Listed are 9 films with (110) faces with their electron affinity, ionisation energy and band gap, as calculated by revTPSS in VASP. Relaxation of the structures had been carried out beforehand with PBE.

| crystal | crystal structure | film | electron affinity (eV) | ionisation energy (eV) | band gap (eV) |
|---|---|---|---|---|---|
| HfC(110) | zinc blende | 14.3 Å | 2.9 | 3.10 | 0.236 |
| InN(110) | zinc blende | 8.9 Å | 4.7 | 5.17 | 0.456 |
| MgSnP2(110) | I-42d | 8.4 Å | 4.3 | 5.49 | 1.192 |
| PbSe(110) | rock salt | 8.8 Å | 3.5 | 4.72 | 1.240 |
| SiGe(110) | zinc blende | 7.9 Å, H-capped | 3.4 | 4.68 | 1.246 |
| InP(110) | zinc blende | 8.4 Å | 3.9 | 5.23 | 1.345 |
| LiInTe2(110) | I-42d | 13.8 Å | 3.9 | 5.69 | 1.800 |
| BN(110) | zinc blende | 7.7 Å | 4.1 | 6.58 | 2.506 |
| BaSrCl2F2(110) | Imma | 4.3 Å | 1.6 | 7.55 | 5.931 |

Of the crystals listed, BaSrCl2F2(110) has the largest band gap, at 5.931 eV, and HfC(110) the smallest, at 0.236 eV. The band gap and the ionisation energy tend to rise together, with a larger band gap usually accompanied by a higher ionisation energy. The tendency does not hold for SiGe(110) compared with InN(110). With band gap values of 1.246 eV and 0.456 eV, their ionisation energies are 4.68 eV and 5.17 eV, so the ionisation energy of SiGe(110) is lower.